Calculated density of states near the Fermi level, defect formation energy and outward shift of the neighbours for point defects in crystals that contain cobalt

The table gives calculated values of the density of states near the Fermi level, defect formation energy and outward shift of the neighbours for 15 point defects in crystals that contain cobalt. The calculations were done in the unnamed plane-wave code with PBE.

```
crystal,crystal structure,defect,DOS within 0.4 eV of the Fermi level (states/eV per atom),defect formation energy (eV),mean outward shift of neighbours (Å)
Ti2CoNiSi8,Cmmm,"Si-on-Ti antisite, cell of 24 atoms",0.4,3.54,0.009
ScTaFeCo,P4mm,"Sc vacancy, cell of 31 atoms",0.7,2.65,-0.019
CoNiSi4,Imma,"Ni vacancy (site 2 of 2), cell of 23 atoms",0.3,2.63,-0.044
Al8CoCuRu2,P4/mmm,"Ru vacancy (next to 8 Al and 2 Co), cell of 23 atoms",0.4,2.47,-0.062
Al6CoIr5,Cmmm,"Al-on-Ir antisite (site 3 of 3), cell of 36 atoms",0.3,2.27,0.053
LaCoO3,R-3c,"Co vacancy, cell of 39 atoms",0.6,1.73,0.094
AlFe2Co,P4/mmm,"Fe vacancy, cell of 31 atoms",0.9,1.70,-0.030
TiAl2Co3,Pmma,"Co-on-Al antisite (site 2 of 2), cell of 24 atoms",0.6,1.70,-0.008
CoAs,Pnma,"As vacancy, cell of 31 atoms",0.6,1.67,0.104
Al3FeCo4,Im-3m,"Co vacancy, cell of 31 atoms",0.5,1.37,-0.070
ZrCo2Si2,Fmmm,"Co vacancy, −1% biaxial strain in the (110) plane, cell of 24 atoms",0.6,1.37,-0.250
Al2CoCu,P4/mmm,"Cu-on-Co antisite, cell of 32 atoms",0.4,0.88,0.041
CoNiSi2,P2_1,"Ni-on-Co antisite, cell of 32 atoms",0.4,0.37,0.006
Fe4Co,I4/m,"Fe-on-Co antisite, cell of 25 atoms",0.8,0.24,0.006
Co3Ag3Sn2,R-3m,"Co vacancy (11-fold site), cell of 31 atoms",0.8,-0.25,-0.012
```

Among these crystals, the outward shift of the neighbours is largest for the As vacancy in CoAs (0.104 Å) and smallest for the Co vacancy in ZrCo2Si2 (-0.250 Å). For this set of crystals, the outward shift of the neighbours does not follow the density of states near the Fermi level in any obvious way. A mean outward shift of the neighbours of -0.070 Å is found for the 4 crystals that contain silicon, while the other crystals have a mean of 0.009 Å.

Here the defects carry no charge, and the energies assume that atoms are exchanged with the pure elements.